Listed are 11 films that contain tin and their density of states near the Fermi level and work function. The calculations used r2SCAN and were carried out in VASP. Relaxation of the structures was done earlier, using PBEsol.

```
crystal           crystal structure                     film  DOS within 0.2 eV of the Fermi level (states/eV per atom)  work function (eV)
NiCu2Sn(010)                 P2_1/m                    6.4 Å                                                        0.5                4.71
Al3Sn(100)                   I4/mmm                    8.5 Å                                                        0.5                4.35
Ni2Pd2Si3Sn(010)                  –  11 Å, Sn at the surface                                                        0.4                4.56
Mg3Cd3Sn2(0001)                   –  10 Å, Cd at the surface                                                        0.4                3.94
Li2Sn5(100)                  P4/mbm                   15.2 Å                                                        0.3                3.76
CdSnSe2(110)                 P4/mmm                    8.7 Å                                                        0.1                4.11
InAg2Sn(010)                 P2_1/m                    9.8 Å                                                        0.4                4.21
SnPb3(0001)                       –  11 Å, Pb at the surface                                                        0.5                3.96
BaCaGeSn(010)                     –   9 Å, Ba at the surface                                                        0.5                2.85
LiAuSn2(10-10)                P-3m1                   11.3 Å                                                        0.4                4.03
CuAgSn(100)                  I4/mmm                    4.1 Å                                                        0.5                4.39
```

Among these crystals, NiCu2Sn(010) has the largest work function (4.71 eV) and BaCaGeSn(010) the smallest work function (2.85 eV). Knowing the density of states near the Fermi level of a crystal here says little about its work function.